Sheets that contain tellurium compared by band gap, layer spacing, mean nearest-neighbour distance and interlayer binding energy

Values: band gap, layer spacing, mean nearest-neighbour distance and interlayer binding energy of 7 sheets that contain tellurium, obtained from LDA calculations run in SIESTA.

```
crystal                             form  band gap (eV)  layer spacing (Å)  mean nearest-neighbour distance (Å)  binding energy of the two layers (J/m²)
PtTe                parallel, Te over Pt          0.000             6.9739                                 2.61                                   0.5271
Bi2TeSe2            parallel, Se over Bi          0.720             9.9365                                 2.94                                   0.2361
CoTe2               parallel, Te over Co          0.000             5.8109                                 2.52                                   0.6360
InTe          parallel, Te over a hollow          0.993             8.5843                                 2.78                                   0.2250
MoTeS            turned 180°, Te over Mo          0.000             6.4158                                 2.51                                   0.3587
SnBiSbTe4        turned 180°, Te over Bi          0.465            13.8590                                 3.06                                   0.3194
Ga2TeSe    turned 180°, Te over a hollow          0.832             7.9631                                 2.49                                   0.1903
```

In most pairs of crystals, the one with the higher interlayer binding energy has the smaller band gap. Compare InTe and Ga2TeSe: the interlayer binding energy is 0.2250 J/m² against 0.1903 J/m², so higher for InTe, but the band gap of InTe, 0.993 eV, is larger than the 0.832 eV of Ga2TeSe.